Maximum atomic spin moments for crystals of space group Cc

This table collects calculated maximum atomic spin moments for 6 crystals of space group Cc, obtained with r2SCAN as implemented in VASP. All calculations use structures relaxed beforehand with PBE+U. No calculation is needed for the mean atomic mass, which is determined by the formula.

```
crystal    max. spin moment of an atom (μB)  mean atomic mass (u)
Ba2VOF6                                1.04                  45.6
Mn3Sn2O9                               3.64                  39.0
Sr2VOF6                                1.02                  35.6
VFeNiO4                                4.01                  32.8
Ca2VOF6                                1.04                  26.1
CsNi4SbO7                              1.64                  46.3
```

- The mean atomic mass and the maximum atomic spin moment show no clear relation in this table.
- For maximum atomic spin moment, the extremes are VFeNiO4 with 4.01 μB and Sr2VOF6 with 1.02 μB.
- Averaged over the 3 crystals that contain fluorine, the maximum atomic spin moment is 1.03 μB, compared with 3.10 μB for the rest.

A calculated result does not mean that a crystal can be made. Some entries here exist only on paper.